Crystals of space group I4/mmm that contain nitrogen: minimum optical phonon frequency, elastic constant C12 and elastic constant C11

The following table collects calculated values of the minimum optical phonon frequency, elastic constant C12 and elastic constant C11 for 7 crystals of space group I4/mmm that contain nitrogen. Each value was obtained with PBE, as implemented in the unnamed code.

| crystal | min. optical phonon at Γ (cm⁻¹) | C12 (GPa) | C11 (GPa) |
|---|---|---|---|
| Hf3CN2 | 125.18 | 172.52 | 490 |
| Y2ScInN4 | 94.63 | 97.20 | 291 |
| Y2Sc3N5 | 44.06 | 75.17 | 356 |
| Sc4AlN5 | −90.79 | 64.84 | 415 |
| Y2ScGaN4 | −216.65 | 96.27 | 297 |
| Y2ScAlN4 | −279.05 | 93.70 | 316 |
| Y2ScBN4 | −487.78 | 55.55 | 194 |

The elastic constant C12 ranges from 55.55 GPa for Y2ScBN4 to 172.52 GPa for Hf3CN2. In general, the elastic constant C12 rises with the minimum optical phonon frequency, though not in every case. The tendency does not hold for Y2Sc3N5 and Y2ScGaN4. Of the two, Y2Sc3N5 has the higher minimum optical phonon frequency, at 44.06 cm⁻¹ compared with −216.65 cm⁻¹. Its elastic constant C12, however, is lower: 75.17 GPa compared with 96.27 GPa. Sc4AlN5 and Y2ScAlN4 form a second exception. Sc4AlN5 has the higher minimum optical phonon frequency of the two, at −90.79 cm⁻¹ against −279.05 cm⁻¹. Its elastic constant C12, however, is lower than that of Y2ScAlN4, at 64.84 GPa against 93.70 GPa. Down the group, the elastic constant C12 rises at each step: Y2ScBN4 55.55 GPa, Y2ScAlN4 93.70 GPa, Y2ScGaN4 96.27 GPa, Y2ScInN4 97.20 GPa.

In this table, an imaginary frequency is written as a negative one. Any negative entry therefore signals an instability of the structure in this form.